Calculated volume per atom and density, crystals of space group I4/m

The following table holds volume per atom and density of 9 crystals of space group I4/m, as computed with PBEsol in VASP. The mean atomic mass is not a calculated result. It follows directly from the formula.

| crystal | mean atomic mass (u) | volume per atom (Å³) | density (g/cm³) |
|---|---|---|---|
| La2AlFeO6 | 45.7 | 10.8 | 7.03 |
| Zr4HfS10 | 57.6 | 19.7 | 4.86 |
| Sr4CaO5 | 47.1 | 16.3 | 4.80 |
| Hf5Te4 | 155.9 | 23.3 | 11.11 |
| LuAu4 | 192.6 | 18.0 | 17.75 |
| Ba2NbSnO6 | 58.2 | 14.6 | 6.61 |
| Al4Ni | 33.3 | 14.3 | 3.86 |
| Nb5Se4 | 86.7 | 18.3 | 7.85 |
| Zr9Pd11 | 99.6 | 17.9 | 9.23 |

The table shows the mean atomic mass mostly following the density: higher density, higher mean atomic mass. Not every pair follows the pattern. For La2AlFeO6 and Zr4HfS10, the densities are 7.03 g/cm³ and 4.86 g/cm³, so La2AlFeO6 has the higher density, yet the mean atomic masses are 45.7 u and 57.6 u, and the mean atomic mass of La2AlFeO6 is the lower one. The larger volume per atom explains why Zr4HfS10 is less dense than La2AlFeO6 despite its heavier atoms. The volume per atom is 19.7 Å³ for Zr4HfS10 and 10.8 Å³ for La2AlFeO6, and density equals mean atomic mass over volume per atom. For the density, LuAu4 leads the table with 17.75 g/cm³, and Al4Ni comes last with 3.86 g/cm³.